### Crystals with the cubic perovskite structure: lattice parameter a and longitudinal speed of sound

Below are 14 crystals with the cubic perovskite structure. The columns give their lattice parameter a and longitudinal speed of sound. These values come from PET-OMat-S calculations in UPET. The mean atomic mass is a property of the formula. The calculations do not produce it.

```
crystal   a (Å)  longitudinal speed of sound (km/s)  mean atomic mass (u)
KMgF3    4.0528                               6.426                 24.08
CaTiO3   3.8881                               8.962                 27.19
KNiF3    4.0681                               5.772                 30.96
KCdF3    4.4688                               4.640                 41.70
LaAlO3   3.8101                               7.496                 42.78
LiTaO3   3.9599                               7.278                 47.18
SrRuO3   3.9696                               6.064                 47.34
CsMnF3   4.3967                               4.478                 48.97
NdNiO3   3.8207                               6.205                 50.19
CsSnF3   4.8026                               3.718                 61.72
SrHfO3   4.1382                               6.305                 62.82
TaAgO3   3.9973                               5.977                 67.36
CsSnCl3  5.6354                               3.223                 71.59
CsSnBr3  5.9017                               2.766                 98.27
```

Crystals with a higher longitudinal speed of sound mostly have a smaller lattice parameter a. This is a tendency, not a strict rule. An exception: SrHfO3 has a longitudinal speed of sound of 6.305 km/s, above the 5.977 km/s of TaAgO3. Its lattice parameter a, 4.1382 Å, is larger than the 3.9973 Å of TaAgO3.